## The substitution energy and maximum gap near the Fermi level of point defects in crystals that contain tin

The table lists 11 point defects in crystals that contain tin with their substitution energy and maximum gap near the Fermi level. All values were calculated with r2SCAN in GPAW 26.7.0.

| crystal | crystal structure | defect | substitution energy (eV) | max. gap near the Fermi level (eV) |
|---|---|---|---|---|
| Ba2TiSnO6 | Fm-3m | In-doped, cell of 40 atoms | 2.07 | 3.41 |
| Si2SnN4 | P2_1/m | B-doped, cell of 28 atoms | 3.32 | 2.36 |
| Si3SnC4 | P-43m | Al-doped, cell of 64 atoms | -1.04 | 1.98 |
| Si5GeSnC5 | R3 | B-doped, cell of 24 atoms | 1.59 | 1.73 |
| Si3Sn3N8 | P-6 | S-doped, cell of 28 atoms | 3.29 | 1.39 |
| Sn2SeS3 | Imm2 | N-doped, cell of 24 atoms | 2.82 | 0.88 |
| HfSnS4 | Imma | Br-doped, cell of 24 atoms | -0.44 | 0.78 |
| SnBiSbSe4 | – | Ge-doped, sheet, cell of 28 atoms | 0.87 | 0.49 |
| Ge3Sn3N8 | R-3m | Bi-doped, cell of 28 atoms | 3.55 | 0.40 |
| Si2Sn | I-4m2 | In-doped, cell of 30 atoms | 0.58 | 0.32 |
| Si4Ge5Sn | I-4m2 | Ga-doped, cell of 30 atoms | 0.04 | 0.31 |

Of all crystals in the table, In-doped Ba2TiSnO6 has the largest maximum gap near the Fermi level and Ga-doped Si4Ge5Sn the smallest. No clear link between the substitution energy and the maximum gap near the Fermi level appears in these results. We consider neutral defects only. Their energies assume that atoms are exchanged with the pure elements.